## Change in volume per atom and distance to the site's neighbours computed for point defects in crystals that contain niobium

VASP 6.6.1 was used to calculate the change in volume per atom and distance to the site's neighbours of 16 point defects in crystals that contain niobium with PBE, and the results were entered in the table.

| crystal | crystal structure | defect | change in volume (%) | mean distance to neighbours (Å) |
|---|---|---|---|---|
| TiNbCo4 | F-43m | W-doped, cell of 24 atoms | -0.7 | 2.773 |
| Nb2N | CdI2 type | W-doped, cell of 27 atoms | -0.6 | 2.169 |
| TaNb2N3 | P-6m2 | W-doped, cell of 24 atoms | -0.6 | 2.207 |
| NbAl10W | P312 | Si-doped, cell of 36 atoms | -0.5 | 2.800 |
| NbCr2 | cubic Laves | Ti-doped, cell of 24 atoms | -0.5 | 2.891 |
| LiNbO3 | R3c | W-doped, cell of 40 atoms | -0.4 | 1.921 |
| TaNbC2 | P-6m2 | 12.5% O | -0.1 | 2.219 |
| NbGe2 | P6_222 | 16.7% Ta | -0.1 | 2.815 |
| NbMoCN | R3m | W-doped, cell of 28 atoms | 0.1 | 2.096 |
| Ti5Nb2C3N4 | R3m | 8.33% O | 0.3 | 2.258 |
| Nb | bcc | Pb-doped, cell of 32 atoms | 0.9 | 2.956 |
| TaNbP2 | Imm2 | 8.33% Ge | 1.1 | 2.585 |
| Ta3NbN4 | Pm | 8.33% Zr | 1.1 | 2.197 |
| SrNbRu2Si2 | P4mm | 12.5% Bi | 1.3 | 2.915 |
| NbPO5 | P4/nmm | Ge-doped, cell of 28 atoms | 2.0 | 1.742 |
| Li2NbBiO6 | R-3 | 8.33% P | 20.4 | 1.993 |

Between the change in volume per atom and the distance to the site's neighbours, the table revealed no consistent tendency. Li2NbBiO6 with 8.33% P showed the largest change in volume per atom in the table (20.4 %), while the smallest change in volume per atom, -0.7 %, was found for W-doped TiNbCo4. A mean change in volume per atom of 7.3 % was found for the 3 crystals that contain oxygen, compared with 0.1 % for the remainder.